For 10 point defects in crystals that contain zirconium, we calculated the outward shift of the neighbours and density of states near the Fermi level with r2SCAN+D3(BJ), using VASP. The results are given below.

| crystal | crystal structure | defect | mean outward shift of neighbours (Å) | DOS within 0.4 eV of the Fermi level (states/eV per atom) |
|---|---|---|---|---|
| Zr2HfTaSe8 | P2/m | Zr vacancy (site 1 of 2), cell of 23 atoms | -0.01 | 0.53 |
| ZrHfTe2Se2 | P-3m1 | Se vacancy, cell of 23 atoms | 0.10 | 0.45 |
| ZrHfTeSe3 | P3m1 | Se vacancy (site 3 of 3), cell of 23 atoms | 0.06 | 0.38 |
| ZrHfNbS6 | P3m1 | Nb-on-Hf antisite, cell of 36 atoms | -0.03 | 0.35 |
| ZrTeSe | P3m1 | Se vacancy, cell of 26 atoms | 0.35 | 0.33 |
| Zr2Pt3Se7S3 | P3m1 | Pt vacancy (site 1 of 3), cell of 44 atoms | 0.11 | 0.31 |
| ZrPtTeSe3 | P3m1 | Pt vacancy, cell of 23 atoms | -0.12 | 0.27 |
| ZrWMo2S8 | Pmm2 | W-on-Mo antisite (site 2 of 2), cell of 24 atoms | 0.00 | 0.25 |
| ZrSnSe4 | P2/m | Se-on-Sn antisite, cell of 24 atoms | -0.07 | 0.11 |
| ZrCl3 | P6_3/mcm | Zr vacancy, cell of 23 atoms | 0.05 | 0.01 |

The Zr vacancy in Zr2HfTaSe8 has the highest density of states near the Fermi level in the table, and the Zr vacancy in ZrCl3 has the lowest density of states near the Fermi level. No systematic trend connects the density of states near the Fermi level with the outward shift of the neighbours in the table. The mean density of states near the Fermi level is 0.43 states/eV per atom among the 4 crystals that contain hafnium and 0.21 states/eV per atom among the rest.